## Maximum shift of a host atom, defect formation energy and maximum atomic spin moment of point defects in crystals that contain oxygen

For 12 point defects in crystals that contain oxygen, maximum shift of a host atom, defect formation energy and maximum atomic spin moment were calculated with r2SCAN in VASP 6.6.1, and the table gives the results.

```
crystal,crystal structure,defect,max. shift of a host atom (Å),defect formation energy (eV),max. spin moment of an atom (μB)
Mg2ZnO3,P2_1/m,"Zn vacancy, cell of 23 atoms",0.13,5.839,0.2
Al2O3,R-3,"Al vacancy (site 1 of 3), cell of 39 atoms",0.14,13.276,0.3
Mg5ZnO6,C2/m,"Mg vacancy (site 3 of 3), cell of 23 atoms",0.14,8.938,0.3
YClO,P4/nmm,"Li interstitial, cell of 25 atoms",0.19,2.545,0.1
BaCoO3,P6_3/mmc,"Co vacancy, cell of 29 atoms",0.23,5.505,1.4
MgZnO2,R3m,"Zn vacancy, cell of 27 atoms",0.26,6.423,0.3
Li3BiO4,P2/c,"Li vacancy (site 2 of 3), cell of 31 atoms",0.26,5.344,0.2
Sr2TaInO6,C2/m,"Sr vacancy, cell of 29 atoms",0.31,9.837,0.4
HfWO5,C2,"O vacancy (next to 2 W), cell of 27 atoms",0.33,5.811,0.7
LuScTa2O8,C2,"Ta vacancy (site 1 of 2), cell of 23 atoms",0.37,17.683,1.1
Na14Mn2O9,P-3,"Na vacancy (site 3 of 3), cell of 24 atoms",0.48,1.091,4.3
TiVO3,R3c,"O interstitial, cell of 41 atoms",0.88,-1.000,2.3
```

As a rule, though not in every case, the crystals with a larger maximum atomic spin moment also have a larger maximum shift of a host atom. The Co vacancy in BaCoO3 and the Sr vacancy in Sr2TaInO6 go against this tendency. The maximum atomic spin moment of the Co vacancy in BaCoO3 is 1.4 μB and that of the Sr vacancy in Sr2TaInO6 is 0.4 μB, but the maximum shift of a host atom of the Co vacancy in BaCoO3, 0.23 Å, is smaller than that of the Sr vacancy in Sr2TaInO6, 0.31 Å. The tendency likewise fails for the Al vacancy in Al2O3 against the Li vacancy in Li3BiO4: a larger maximum atomic spin moment (0.3 μB against 0.2 μB) goes with a smaller maximum shift of a host atom (0.14 Å against 0.26 Å).

Defect energies are for neutral defects, with atoms exchanged with the pure elements.